# Change in volume per atom, distance to the site's neighbours, maximum gap near the Fermi level and substitution energy for point defects in crystals that contain silicon

Here is what I got for 10 point defects in crystals that contain silicon. The table lists their change in volume per atom, distance to the site's neighbours, maximum gap near the Fermi level and substitution energy, all calculated with r2SCAN+rVV10 in the unnamed plane-wave code.

| crystal | crystal structure | defect | change in volume (%) | mean distance to neighbours (Å) | max. gap near the Fermi level (eV) | substitution energy (eV) |
|---|---|---|---|---|---|---|
| SiO2 | P4_2/mnm | F-doped, cell of 24 atoms | 4.43 | 1.979 | 4.986 | 5.2 |
| TiSiC2 | R3m | Hf-doped, −1% biaxial strain in the (0001) plane, cell of 64 atoms | 0.39 | 2.106 | 1.469 | 0.4 |
| Si9Sn | R3m | Sb-doped, cell of 40 atoms | -0.35 | 2.555 | 0.372 | 0.4 |
| ZnCu2SiTe4 | I-42m | Ag-doped, cell of 32 atoms | 0.48 | 2.722 | 0.535 | 0.8 |
| SiN2 | Pa-3 | Sn-doped, cell of 48 atoms | 2.92 | 2.070 | 5.259 | 4.8 |
| SiC | P6_3mc | Ge-doped, cell of 32 atoms | 0.89 | 1.950 | 2.533 | 1.4 |
| ZnSiN2 | Pna2_1 | Sn-doped, cell of 32 atoms | 3.53 | 2.011 | 3.308 | 4.2 |
| CdSiP2 | I-42d | Ni-doped, cell of 32 atoms | -0.82 | 2.175 | 0.930 | 2.0 |
| ZnGa2SiAs4 | I-42m | In-doped, cell of 40 atoms | 1.15 | 2.590 | 1.307 | 0.3 |
| In2Si2O7 | Fd-3m | Cd-doped, cell of 44 atoms | 0.53 | 2.113 | 2.690 | 2.7 |

I see a tendency for a larger maximum gap near the Fermi level to come with a smaller distance to the site's neighbours, with a few entries that don't follow it. One case that doesn't fit is Sn-doped SiN2 compared with Ge-doped SiC. The maximum gap near the Fermi level of Sn-doped SiN2 is 5.259 eV and that of Ge-doped SiC is 2.533 eV, but the distance to the site's neighbours of Sn-doped SiN2 (2.070 Å) is larger than the 1.950 Å of Ge-doped SiC. Ag-doped ZnCu2SiTe4 has the largest distance to the site's neighbours in the table at 2.722 Å, and Ge-doped SiC has the smallest distance to the site's neighbours at 1.950 Å. All defects here are neutral, with energies given for atoms exchanged with the pure elements.